In this experiment 7 crystals that contain platinum were calculated with PET-OMAD-S in UPET, and their volume per atom and formation energy are set out below. Unlike the other quantities, the mean atomic mass requires no calculation beyond the formula.

| crystal | structure | volume per atom (Å³) | formation energy (eV/atom) | mean atomic mass (u) |
|---|---|---|---|---|
| NbPt | CsCl type | 16.55 | -0.24 | 144 |
| Al2Cd3Pt3 | Pmm2 | 16.27 | -0.33 | 122 |
| CuPtSn2 | P-3m1 | 19.24 | -0.35 | 124 |
| PtW2Si3 | Cm | 14.01 | -0.23 | 108 |
| CsKPtC2 | P2/c | 25.66 | -0.04 | 78 |
| Pt6SiGeSn | P-6 | 15.59 | -0.45 | 154 |
| PdPtSbP | P3m1 | 18.05 | -0.31 | 114 |

The mean atomic mass and the formation energy broadly run against each other: crystals whose mean atomic mass is higher mostly have a lower formation energy. NbPt and Al2Cd3Pt3 do not fit the pattern. With 144 u, NbPt has a higher mean atomic mass than Al2Cd3Pt3 with 122 u, yet the formation energy of NbPt (-0.24 eV/atom) is higher than that of Al2Cd3Pt3 (-0.33 eV/atom).